Table of crystals of three elements with volume per atom and density

I computed volume per atom and density for 9 crystals of three elements with AM05+U, using VASP. The results are in the table.

| crystal | volume per atom (Å³) | density (g/cm³) |
|---|---|---|
| Hg5Te3Se2 (I-4m2) | 32.73 | 7.832 |
| Li3NbS4 (P-43m) | 28.48 | 1.763 |
| YNiSb (half-Heusler) | 20.07 | 7.428 |
| LuNiSb (half-Heusler) | 19.20 | 10.244 |
| Sr3CaO4 (Pm-3m) | 16.32 | 4.666 |
| ZnGeO3 (Amm2) | 14.21 | 4.347 |
| WMoO6 (P4/mmm) | 13.69 | 5.699 |
| MgHgF3 (cubic perovskite) | 12.92 | 7.247 |
| ZrTiO4 (Cmmm) | 11.68 | 4.811 |

- LuNiSb has the highest density in the table, 10.244 g/cm³. Li3NbS4 has the lowest, 1.763 g/cm³.
- I find no clear relation between the density and the volume per atom in this table.
- I compute density as mean atomic mass over volume per atom. In u and Å³, a factor of 1.6605 converts the result to g/cm³.